We begin with a table of 8 sheets that contain cadmium and their ionisation energy, minimum direct gap and electron affinity. The values come from calculations with LDA, carried out in VASP.

```json
[
  {"crystal": "ZnCd3I8", "form": "single layer", "ionisation energy (eV)": 6.26, "minimum direct gap (eV)": 2.2, "electron affinity (eV)": 4.1},
  {"crystal": "ZnCd3F8", "form": "single layer", "ionisation energy (eV)": 8.77, "minimum direct gap (eV)": 3.7, "electron affinity (eV)": 5.1},
  {"crystal": "CdCl2", "form": "parallel, Cl over Cl", "ionisation energy (eV)": 8.00, "minimum direct gap (eV)": 3.7, "electron affinity (eV)": 4.3},
  {"crystal": "CdBr2", "form": "turned 180°, Br over Br", "ionisation energy (eV)": 7.25, "minimum direct gap (eV)": 3.0, "electron affinity (eV)": 4.2},
  {"crystal": "ZnCd3Br8", "form": "single layer", "ionisation energy (eV)": 7.19, "minimum direct gap (eV)": 3.3, "electron affinity (eV)": 3.9},
  {"crystal": "CdI2", "form": "4 layers", "ionisation energy (eV)": 6.31, "minimum direct gap (eV)": 2.3, "electron affinity (eV)": 4.2},
  {"crystal": "CdSe", "form": "single layer", "ionisation energy (eV)": 5.19, "minimum direct gap (eV)": 1.5, "electron affinity (eV)": 4.9},
  {"crystal": "ZnCd3Cl8", "form": "single layer", "ionisation energy (eV)": 7.91, "minimum direct gap (eV)": 4.0, "electron affinity (eV)": 3.9}
]
```

The minimum direct gap of ZnCd3Cl8, 4.0 eV, is the largest in the table, while that of CdSe, 1.5 eV, is the smallest. Crystals with a higher ionisation energy tend to have a larger minimum direct gap as well. We should not read too much into this tendency. For ZnCd3F8 the ionisation energy is 8.77 eV and for ZnCd3Cl8 it is 7.91 eV, so ZnCd3F8 has the higher ionisation energy. Its minimum direct gap, however, is smaller, at 3.7 eV against 4.0 eV.